# Computed values for crystals of space group Imma: lattice parameter b, lattice parameter a and band gap

I calculated the lattice parameter b, lattice parameter a and band gap of 9 crystals of space group Imma with rev-vdW-DF2, using VASP, and put the results in the table below.

```
crystal  b (Å)  a (Å)  band gap (eV)
GeSnO2   5.271  5.247          0.623
CuSnO2   5.457  5.360          0.000
ZnSnO2   5.570  5.488          1.448
MgSnO2   5.575  5.520          1.797
SnPbO2   5.592  5.536          0.610
SnPb3O4  5.635  5.618          0.872
CdSnO2   5.843  5.555          0.557
ZnSnS2   6.890  6.873          0.000
ZnSnSe2  7.241  7.193          0.000
```

In general, the lattice parameter b and the lattice parameter a go up together here. Where the lattice parameter b is larger, the lattice parameter a tends to be larger too. One case that doesn't fit is CdSnO2 compared with SnPb3O4. The lattice parameter b of CdSnO2 is 5.843 Å and that of SnPb3O4 is 5.635 Å, but the lattice parameter a of CdSnO2 (5.555 Å) is smaller than the 5.618 Å of SnPb3O4. ZnSnSe2 has the largest lattice parameter a in the table at 7.193 Å, and GeSnO2 has the smallest lattice parameter a at 5.247 Å.